Computed lattice parameter c and mean nearest-neighbour distance of selected crystals of space group P6_3cm that contain oxygen

For 7 crystals of space group P6_3cm that contain oxygen, the lattice parameter c and mean nearest-neighbour distance were calculated in VASP 6.6.1 with PBE. The results are tabulated here. Mean atomic mass: from the formula, not computed.

| crystal | c (Å) | mean atomic mass (u) | mean nearest-neighbour distance (Å) |
|---|---|---|---|
| LaAgO3 | 11.5381 | 59 | 2.141 |
| YAgO3 | 11.5646 | 49 | 2.106 |
| ScAgO3 | 11.3905 | 40 | 2.064 |
| LuFeO3 | 11.3941 | 56 | 1.989 |
| Li8IrO6 | 10.8469 | 23 | 1.940 |
| Li8RhO6 | 10.7565 | 17 | 1.935 |
| Li8CoO6 | 10.8430 | 14 | 1.913 |

Where the mean nearest-neighbour distance is larger, the lattice parameter c is usually larger too. LaAgO3 has a larger mean nearest-neighbour distance than YAgO3 (2.141 Å against 2.106 Å). Its lattice parameter c is nevertheless smaller: 11.5381 Å against 11.5646 Å. Down the group, in the series Li8CoO6 10.8430 Å, Li8RhO6 10.7565 Å, Li8IrO6 10.8469 Å, the lattice parameter c follows no single direction. Of the listed crystals, 3 contain lithium. Their mean lattice parameter c is 10.8155 Å, against 11.4718 Å for the remainder. For YAgO3 the lattice parameter c is 11.5646 Å, the largest lattice parameter c listed. For Li8RhO6 it is 10.7565 Å, the smallest lattice parameter c listed.